The density, formation energy, density of states near the Fermi level and mean nearest-neighbour distance of 10 crystals that contain zirconium were calculated with PBEsol in GPAW 26.7.0 and are tabulated below.

```
crystal           density (g/cm³)  formation energy (eV/atom)  DOS within 0.2 eV of the Fermi level (states/eV per atom)  mean nearest-neighbour distance (Å)
Zr2W (Cmmm)                  10.5                        0.15                                                      1.328                               2.8057
Zr3Hf2Ga (P-6m2)              9.1                       -0.12                                                      0.874                               3.0332
ZrCo4Mo (F-43m)               9.4                       -0.13                                                      1.668                               2.4970
ZrHfRe2W2 (Imm2)             16.0                       -0.27                                                      0.642                               2.7879
ZrNiPd2Ge4 (Pm)               8.4                       -0.42                                                      0.475                               2.4542
ZrPt3Si4 (Pm)                10.3                       -0.61                                                      0.518                               2.4777
ZrTi2NiSi4 (Pm)               4.9                       -0.61                                                      0.576                               2.4175
Zr2HfTiSi4 (Pm)               6.5                       -0.93                                                      0.267                               2.5549
ZrMoS4 (Cmmm)                 4.3                       -0.94                                                      0.730                               2.4049
ZrHf2TiN4 (P2/m)             10.4                       -1.89                                                      0.364                               2.2170
```

In most cases the formation energy is higher where the mean nearest-neighbour distance is larger. The tendency does not hold for Zr2HfTiSi4 and ZrNiPd2Ge4: the mean nearest-neighbour distance of Zr2HfTiSi4 is larger (2.5549 Å against 2.4542 Å), while its formation energy is lower (-0.93 eV/atom against -0.42 eV/atom). Averaged over the 3 crystals that contain titanium, the formation energy is -1.14 eV/atom, compared with -0.33 eV/atom for the rest.